## Crystals of three elements: elastic constant C44 and maximum zone-centre phonon frequency without LO shift

The table below lists 7 crystals of three elements with their elastic constant C44 and maximum zone-centre phonon frequency without LO shift, all of them calculated with PET-OMat-S in UPET.

| crystal | structure | C44 (GPa) | max. phonon at Γ, no LO shift (cm⁻¹) |
|---|---|---|---|
| SrAl2Ag | P4/mmm | 39.5 | 250.1 |
| MgPb2S3 | P-3m1 | 41.5 | 262.1 |
| Cd3Cu7Ag2 | P-4m2 | 45.2 | 191.8 |
| TiNbC2 | P6_3mc | 85.5 | 608.6 |
| Al5GaN6 | P31m | 109.8 | 709.8 |
| W2MoSi6 | I4/mmm | 168.2 | 430.5 |
| MnCoB2 | I-4m2 | 174.8 | 737.8 |

MnCoB2 comes out with the highest elastic constant C44 in the table, 174.8 GPa, while SrAl2Ag has the lowest, 39.5 GPa. The maximum zone-centre phonon frequency without LO shift and the elastic constant C44 go the same way on the whole, in that the higher the one, the higher the other, as a rule rather than without fail. The tendency does not hold for every pair. SrAl2Ag has the higher maximum zone-centre phonon frequency without LO shift (250.1 cm⁻¹ against 191.8 cm⁻¹ for Cd3Cu7Ag2), yet its elastic constant C44 of 39.5 GPa is lower than that of Cd3Cu7Ag2, at 45.2 GPa.